For 14 crystals of space group Amm2 the Fermi velocity and density were computed with PBE, using GPAW, and the results are listed below.

| crystal | mean Fermi velocity (×10⁵ m/s) | density (g/cm³) |
|---|---|---|
| FeCoB2 | 2.05 | 7.146 |
| YCoC2 | 2.31 | 5.917 |
| LuCoC2 | 2.49 | 9.311 |
| Ba2AlAs | 2.86 | 4.564 |
| NbMnB2 | 2.95 | 7.010 |
| Cd2TeSe | 3.89 | 6.334 |
| LuNiC2 | 3.96 | 9.201 |
| HfTiGe2 | 4.11 | 8.724 |
| Ca2GeSn | 4.24 | 4.026 |
| VSi | 4.29 | 4.938 |
| Zn2TeSe | 4.80 | 5.991 |
| Ca2ZnPt | 4.86 | 5.687 |
| Ca2CdPd | 4.86 | 4.586 |
| Hg2TeSe | 5.69 | 8.711 |

For these crystals, knowing the density does not help much in guessing the Fermi velocity. At the top end of the Fermi velocity column sits Hg2TeSe with 5.69 ×10⁵ m/s. At the bottom end sits FeCoB2 with 2.05 ×10⁵ m/s.